## Mean nearest-neighbour distance and effective electron mass of crystals that contain molybdenum

For 8 crystals that contain molybdenum I calculated the mean nearest-neighbour distance and effective electron mass with vdW-DF-C09, running the calculations in SIESTA. The table lists the results.

```
crystal,structure,mean nearest-neighbour distance (Å),electron mass (mₑ)
Mo2Te3Se,Pmn2_1,2.6486,0.510
MoSeS,P-6m2,2.4791,0.651
MoS2,P6_3/mmc,2.4080,0.573
La2MoO6,P-31m,2.0484,0.771
Tl2MoO6,P-31m,2.0088,0.363
Al2MoO6,P-31m,1.9074,1.661
CdMoSiO6,P312,1.8717,1.103
WMoO6,Amm2,1.8123,0.381
```

Across this table, the effective electron mass shows no clear dependence on the mean nearest-neighbour distance. The effective electron mass ranges from 0.363 mₑ for Tl2MoO6 up to 1.661 mₑ for Al2MoO6.